Calculations with PBEsol in VASP supplied the volume per atom and density shown here for 13 crystals of three elements.

| crystal | structure | volume per atom (Å³) | density (g/cm³) |
|---|---|---|---|
| Y2Hf3O9 | P1 | 12.02 | 8.46 |
| LiPbO3 | R3c | 11.86 | 7.34 |
| HfSiO4 | I-4m2 | 11.21 | 6.68 |
| LaB2N3 | P-3m1 | 8.64 | 6.49 |
| BaInGe | P3m1 | 30.71 | 5.85 |
| TlB3P4 | Cmmm | 12.98 | 5.77 |
| In8SbAs7 | F-43m | 28.97 | 5.61 |
| SnSeS | P3m1 | 24.58 | 5.17 |
| SrTiO3 | cubic perovskite | 11.82 | 5.16 |
| Ti3RuO8 | Cmmm | 10.39 | 4.96 |
| KAg4Br | I4/mcm | 31.68 | 4.81 |
| CsSnI3 | cubic perovskite | 46.25 | 4.54 |
| CaMgF4 | F-43m | 11.76 | 3.30 |

Between volume per atom and density, the table shows no evident link. The density follows from two quantities: mean atomic mass and volume per atom. Dividing the first (in u) by the second (in Å³) and multiplying by 1.6605 yields g/cm³. Close in volume per atom, at 11.86 Å³ and 11.82 Å³, the crystals LiPbO3 and SrTiO3 still differ markedly in density, with 7.34 g/cm³ and 5.16 g/cm³. At 8.46 g/cm³, the density of Y2Hf3O9 is the highest listed. CaMgF4 sits at the other end with 3.30 g/cm³. Averaged over the 5 crystals that contain oxygen, the density is 6.52 g/cm³. For the rest, it is 5.19 g/cm³.